# Crystals of two elements compared by band gap and width of the top valence band

Calculations with PBE in the unnamed code give the band gap and width of the top valence band shown here. The set holds 15 crystals of two elements.

```
crystal     structure  band gap (eV)  top valence band width (eV)
LiH         rock salt           2.98                         5.44
CsCl        CsCl type           5.01                         0.95
BP           P4_2/mnm           0.47                         3.62
CdF2         fluorite           2.92                         0.56
Li2Se    antifluorite           2.98                         1.75
WO3            P6/mmm           0.66                         1.07
CdSe         wurtzite           0.54                         1.56
CaO         rock salt           3.65                         1.16
CuCl      zinc blende           0.53                         1.08
Cu3N            Pm-3m           0.22                         1.75
Ge3N4          P6_3/m           1.82                         1.16
GeSe         wurtzite           0.93                         2.10
BaTe        rock salt           1.66                         1.01
InP             Pm-3n           0.50                         1.25
HfO2         fluorite           3.75                         1.82
```

Width of the top valence band spans from 0.56 eV for CdF2 to 5.44 eV for LiH. So LiH has the largest width of the top valence band and CdF2 the smallest width of the top valence band. Compare width of the top valence band with band gap. No clear pattern emerges in this table. Usually, PBE gives band gaps that are smaller than the measured ones.